Crystals of three elements: maximum atomic spin moments

We report the maximum atomic spin moments of 8 crystals of three elements, calculated at the AM05 level with SIESTA. Before the present calculations, each structure was relaxed with PBEsol. Mean atomic masses follow directly from the chemical formulae and were not computed.

| crystal | structure | mean atomic mass (u) | max. spin moment of an atom (μB) |
|---|---|---|---|
| BaCuO3 | P6_3/mmc | 49.8 | 0.0 |
| Co2MoSi | Heusler | 60.5 | 0.7 |
| HfVO4 | P-4m2 | 48.9 | 1.0 |
| CoCuAg | P3m1 | 76.8 | 1.6 |
| FeCu3Se4 | P-43m | 70.3 | 2.6 |
| FeNiPt2 | Pmmm | 126.2 | 2.9 |
| FeNi2Pd | P4/mmm | 69.9 | 2.9 |
| NbMnSn2 | P2_1 | 96.3 | 3.1 |

- A higher mean atomic mass mostly goes with a larger maximum atomic spin moment, though not in every case.
- An exception is CoCuAg, whose mean atomic mass of 76.8 u exceeds that of FeNi2Pd (69.9 u), yet whose maximum atomic spin moment (1.6 μB) is smaller than that of FeNi2Pd (2.9 μB).
- Maximum atomic spin moments range from 0.0 μB for BaCuO3 to 3.1 μB for NbMnSn2.
- Among the 3 crystals that contain iron, the mean maximum atomic spin moment is 2.8 μB. For all others it is 1.3 μB.